Below are the change in volume per atom and substitution energy for 14 point defects in crystals that contain selenium, calculated with PET-OMAD-S as implemented in UPET 0.3.1.

```
crystal      crystal structure                      defect  change in volume (%)  substitution energy (eV)
Cd3HgSe2S2                Pmm2  Sb-doped, cell of 32 atoms                   1.9                       1.8
Cd3Te2Se                    C2  Bi-doped, cell of 24 atoms                   2.1                       1.7
ZnCdSe2                    R3m  Cu-doped, cell of 28 atoms                  -1.0                       1.4
PdSe2                     Pa-3   I-doped, cell of 24 atoms                   1.8                       0.6
Cd4Te3Se                    Pm  Ga-doped, cell of 32 atoms                  -0.6                       0.6
Cd4Te2SeS                  R3m  Ga-doped, cell of 32 atoms                  -0.7                       0.6
ZnCu2SiSe4                 I-4  Al-doped, cell of 32 atoms                   0.4                       0.1
Ni3Se4                    C2/m  Cl-doped, cell of 28 atoms                   0.2                       0.1
CdHgTeSe                   R3m  In-doped, cell of 28 atoms                   0.7                       0.0
Cd3Se2S                  P-3m1  In-doped, cell of 24 atoms                   0.4                      -0.2
Cu2SeBr                    R3m  Cl-doped, cell of 28 atoms                  -1.1                      -0.2
Sn4Pb2Se3S3                 Pm  Cl-doped, cell of 24 atoms                   0.8                      -0.4
ZnGeSeC                    R3m  Cl-doped, cell of 28 atoms                  -0.2                      -0.7
GaInCu2Se4                 I-4  Mg-doped, cell of 32 atoms                   2.1                      -1.3
```

There is no obvious connection between the change in volume per atom and the substitution energy across these crystals. The 7 crystals that contain cadmium have a mean substitution energy of 0.8 eV, against -0.3 eV for the rest. Sb-doped Cd3HgSe2S2 has the highest substitution energy in the table at 1.8 eV, while Mg-doped GaInCu2Se4 has the lowest at -1.3 eV. All defects here are neutral, with energies given for atoms exchanged with the pure elements.